## The shear modulus, elastic constant C12, Poisson's ratio and formation energy of crystals that contain iridium

The following table gives the shear modulus, elastic constant C12, Poisson's ratio and formation energy of 10 crystals that contain iridium. Every value in it was calculated with HSE06 in the unnamed code.

| crystal | structure | shear modulus (GPa) | C12 (GPa) | Poisson's ratio | formation energy (eV/atom) |
|---|---|---|---|---|---|
| NbRhIr2 | P4/mmm | 216 | 210.92 | 0.233 | -0.763 |
| Ta2IrW | Heusler | 134 | 194.98 | 0.296 | -0.394 |
| HfMnIrGe | F-43m | 109 | 149.40 | 0.288 | -0.283 |
| ZrMnIrGe | F-43m | 106 | 145.33 | 0.288 | -0.273 |
| IrSn | P6/mmm | 90 | 138.01 | 0.287 | -0.303 |
| Ta3Ir | Pm-3n | 145 | 126.39 | 0.268 | -0.610 |
| Ta6RhIr | Pm-3 | 135 | 122.53 | 0.274 | -0.522 |
| GaIrO4 | I4_1md | 110 | 73.35 | 0.312 | -1.129 |
| AlIrO4 | I4_1md | 135 | 68.52 | 0.284 | -1.652 |
| InIrO4 | I4_1md | 72 | 44.34 | 0.351 | -0.914 |

At one end of the range in Poisson's ratio stands InIrO4 with 0.351, at the other NbRhIr2 with 0.233. As a rough rule, the higher the Poisson's ratio, the lower the shear modulus, with some exceptions.

Compare Ta2IrW and IrSn. The Poisson's ratio is 0.296 for Ta2IrW and 0.287 for IrSn, the shear modulus 134 GPa and 90 GPa. Here the crystal with the higher Poisson's ratio has the higher shear modulus, contrary to the trend. GaIrO4 and ZrMnIrGe break the tendency too. I get a higher Poisson's ratio for GaIrO4 (0.312, compared with 0.288 for ZrMnIrGe), but the shear modulus of GaIrO4 is higher, at 110 GPa compared with 106 GPa. Going down the group in the series AlIrO4 0.284, GaIrO4 0.312, InIrO4 0.351, the Poisson's ratio rises at every step. Of the crystals in the table, 3 contain oxygen. Their mean Poisson's ratio is 0.316, against 0.276 for the remaining ones.